Computed maximum gap near the Fermi level, maximum shift of a host atom, outward shift of the neighbours and defect formation energy for point defects in crystals that contain antimony

The maximum gap near the Fermi level, maximum shift of a host atom, outward shift of the neighbours and defect formation energy of 11 point defects in crystals that contain antimony are listed in the table below. All values were calculated with PBE in the unnamed plane-wave code.

```
crystal	crystal structure	defect	max. gap near the Fermi level (eV)	max. shift of a host atom (Å)	mean outward shift of neighbours (Å)	defect formation energy (eV)
KBa4Sb3O	I4/mcm	O vacancy, cell of 35 atoms	0.6	0.34	0.313	5.3
Al5Sb2As2P	Cm	Sb-on-Al antisite (next to 3 As and 1 Sb), cell of 30 atoms	0.3	0.30	0.282	2.2
Sr3LiSbO6	R-3c	Li-on-Sr antisite, cell of 44 atoms	3.2	0.17	0.061	4.2
BiSbTe3	–	Bi-on-Sb antisite, sheet, cell of 20 atoms	0.8	0.09	0.055	-0.3
In4Sb3As	P-43m	As vacancy, cell of 31 atoms	0.2	0.68	0.054	2.2
GaSb3Te2Se4	–	Te-on-Sb antisite (next to 6 Se), sheet, cell of 20 atoms	0.3	0.23	-0.025	1.2
ZnSb2O4	P4_2/mbc	O vacancy (next to 2 Sb and 1 Zn), cell of 27 atoms	1.1	0.21	-0.069	3.3
Ba2BiSbCl2O4	Amm2	O vacancy, cell of 29 atoms	1.7	0.20	-0.144	3.7
Al3InSb2P2	Cm	P-on-Sb antisite (next to 4 Al), cell of 32 atoms	0.9	0.23	-0.211	-0.6
Bi3SbS6	–	S vacancy (site 3 of 6), sheet, cell of 29 atoms	1.0	0.22	-0.214	1.2
NaSb3F10	P6_3	F vacancy (site 2 of 4), cell of 27 atoms	2.5	0.23	-0.219	4.6
```

Values of the maximum shift of a host atom range from 0.09 Å for the Bi-on-Sb antisite in BiSbTe3 to 0.68 Å for the As vacancy in In4Sb3As. Crystals with a larger maximum shift of a host atom tend to have a smaller maximum gap near the Fermi level. An exception to this tendency is provided by the F vacancy in NaSb3F10 and the Bi-on-Sb antisite in BiSbTe3: the F vacancy in NaSb3F10 has the larger maximum shift of a host atom of the two (0.23 Å against 0.09 Å), yet its maximum gap near the Fermi level (2.5 eV) is larger than that of the Bi-on-Sb antisite in BiSbTe3 (0.8 eV).

Only neutral defects are considered, with energies referred to the pure elements as the source and sink of atoms.